### Crystals of three elements: net spin moments per atom

This table gives the net spin moments per atom of 8 crystals of three elements as calculated with LDA in Quantum ESPRESSO. Lattice and atomic positions were taken from an earlier relaxation carried out with r2SCAN. Mean atomic masses were worked out from the formulas and do not depend on the method of calculation.

| crystal | net moment per atom (μB) | mean atomic mass (u) |
|---|---|---|
| RbMnBi (P4/nmm) | 0.000 | 116 |
| FePdTe2 (P-3m1) | 0.637 | 104 |
| CrNO4 (Cmcm) | 0.167 | 22 |
| Fe3CoB4 (Pm) | 0.434 | 34 |
| Fe6CoPt (P4/mmm) | 2.280 | 74 |
| KCoF3 (P4/mmm) | 0.000 | 31 |
| VCrF6 (R-3) | 0.625 | 27 |
| Hf3VO8 (Cmmm) | 0.083 | 60 |

If only the 3 crystals that contain iron are taken, the mean net spin moment per atom is 1.117 μB. For the crystals that remain it is 0.175 μB. In these data the net spin moment per atom does not follow the mean atomic mass in any evident way.